Using SevenNet and SevenNet-l3i5, we calculated the density, formation energy and volume per atom for 13 crystals of space group C2/m that contain oxygen, and the table shows the results.

| crystal | density (g/cm³) | formation energy (eV/atom) | volume per atom (Å³) |
|---|---|---|---|
| ZrO2 | 4.43 | -3.2936 | 15.385 |
| Ge2OF5 | 4.44 | -2.1795 | 11.967 |
| Ca2Ge3O8 | 4.49 | -2.1641 | 12.113 |
| Ba2CaB2O6 | 4.54 | -2.8563 | 14.387 |
| MgSb2O6 | 5.21 | -1.5764 | 12.884 |
| LaAl2Cu3O6 | 5.36 | -2.0380 | 12.374 |
| La2AlCu3O6 | 5.39 | -2.1454 | 15.179 |
| SiGe3O8 | 5.59 | -1.8450 | 9.249 |
| ScIn2Cu3O6 | 5.62 | -1.5510 | 13.809 |
| Sr2NbSnO6 | 5.79 | -2.4580 | 13.857 |
| Cu7AgO4 | 6.35 | -0.4004 | 13.436 |
| LaInAu2O4 | 8.34 | -1.5517 | 17.717 |
| Bi4AsBrO4 | 8.61 | -0.9020 | 20.347 |

Here formation energy and density go hand in hand. Where the formation energy is higher, the density is usually higher too. The trend does not hold for MgSb2O6 and Sr2NbSnO6. With -1.5764 eV/atom against -2.4580 eV/atom, MgSb2O6 is the one whose formation energy is higher, but its density is lower (5.21 g/cm³ against 5.79 g/cm³). MgSb2O6 and LaInAu2O4 have nearly the same formation energy, -1.5764 eV/atom and -1.5517 eV/atom, but clearly different densities: 5.21 g/cm³ against 8.34 g/cm³.